The following table summarizes calculated band gaps for 10 crystals of three elements. The calculations employed PBEsol+U as implemented in FLEUR. The geometries used here were obtained from an earlier relaxation with PBE. The mean atomic mass requires no calculation and is obtained from the chemical formula.

| crystal | structure | mean atomic mass (u) | band gap (eV) |
|---|---|---|---|
| AgSbS2 | R3m | 73.44 | 0.320 |
| LuTaO4 | R-3m | 69.99 | 2.600 |
| CrAgS2 | R3m | 56.00 | 0.884 |
| TaVO4 | R-3m | 49.31 | 1.974 |
| K3Cd2Cl7 | I4/mmm | 49.19 | 2.357 |
| RbNiF3 | cubic perovskite | 40.23 | 4.946 |
| K3Mn2Cl7 | I4/mmm | 39.61 | 2.777 |
| RbMnF3 | cubic perovskite | 39.48 | 2.793 |
| KNiF3 | cubic perovskite | 30.96 | 5.030 |
| KMnF3 | cubic perovskite | 30.21 | 2.534 |

Crystals with a larger band gap tend to have a lower mean atomic mass. A counterexample is given by RbNiF3 and KMnF3. With a band gap of 4.946 eV, RbNiF3 exceeds KMnF3 (2.534 eV) in this respect, but its mean atomic mass, 40.23 u, is higher than the 30.21 u found for KMnF3. Of all entries, KNiF3 shows the largest band gap, 5.030 eV, whereas the band gap of AgSbS2, 0.320 eV, is the smallest.